## The elastic constant C12 and lattice parameter c of crystals with the wurtzite structure

Calculations with PET-MAD-S 1.6+D3(BJ) in UPET supplied the elastic constant C12 and lattice parameter c of the 17 crystals with the wurtzite structure shown in the table.

```
crystal  C12 (GPa)  c (Å)
BN           128.3  4.200
AlN          123.7  4.964
GaN          130.3  5.170
InN          115.7  5.684
GaP           53.8  6.311
BeTe          35.0  6.540
AlAs          48.8  6.565
GaAs          43.4  6.571
InP           52.2  6.821
ZnTe          35.9  7.051
InAs          44.3  7.053
GaSb          35.1  7.101
AlSb          38.9  7.130
MgTe          28.8  7.424
CdTe          33.0  7.549
InSb          34.4  7.571
HgTe          36.3  7.600
```

On the whole, the elastic constant C12 falls as the lattice parameter c rises, though the trend admits exceptions. One departure from the trend concerns InAs and BeTe. The lattice parameter c is 7.053 Å for InAs and 6.540 Å for BeTe, while the elastic constant C12 is 44.3 GPa and 35.0 GPa respectively, so the elastic constant C12 of InAs is higher. Along the series BN 128.3 GPa, AlN 123.7 GPa, GaN 130.3 GPa, InN 115.7 GPa, in which a single element descends one group, the elastic constant C12 changes direction along the way.